Crystals of three elements: net spin moment per atom, density and volume per atom

The values of net spin moment per atom, density and volume per atom in the table come from PBEsol calculations in VASP on 17 crystals of three elements.

| crystal | structure | net moment per atom (μB) | density (g/cm³) | volume per atom (Å³) |
|---|---|---|---|---|
| AlFe2Co | P4/mmm | 1.36 | 7.242 | 11.3 |
| TaVP2 | P4/mmm | 0.21 | 8.177 | 14.9 |
| CoNi5O6 | P-3m1 | 0.08 | 7.073 | 8.8 |
| Ca2FeO3 | Immm | 0.42 | 4.202 | 12.1 |
| Fe3CoB2 | Fmm2 | 0.99 | 8.025 | 8.6 |
| FeNi6Pd | P4/mmm | 0.83 | 9.664 | 11.0 |
| Ce2BiSb | R-3m | 0.40 | 8.039 | 31.5 |
| K2CuCl4 | P4/mmm | 0.14 | 2.353 | 28.6 |
| Ti2V3Ge3 | P6_3/mcm | 0.31 | 6.628 | 14.6 |
| FeCoSi2 | P2_1 | 0.25 | 6.639 | 10.7 |
| YMnO3 | P6_3/mmc | 0.80 | 5.183 | 12.3 |
| Li2EuAg3 | Cmmm | 1.20 | 6.958 | 19.5 |
| Cs3HoBr6 | Fm-3m | 0.40 | 3.864 | 44.8 |
| MnCrB4 | Pmmm | 0.00 | 5.652 | 7.4 |
| MnFeAu2 | Pmmm | 0.00 | 14.061 | 14.9 |
| TiCu2Pd | P4/mmm | 0.27 | 8.712 | 13.4 |
| Cs2IrCl6 | Fm-3m | 0.11 | 4.285 | 28.9 |

The density does not follow the net spin moment per atom in any clear way here.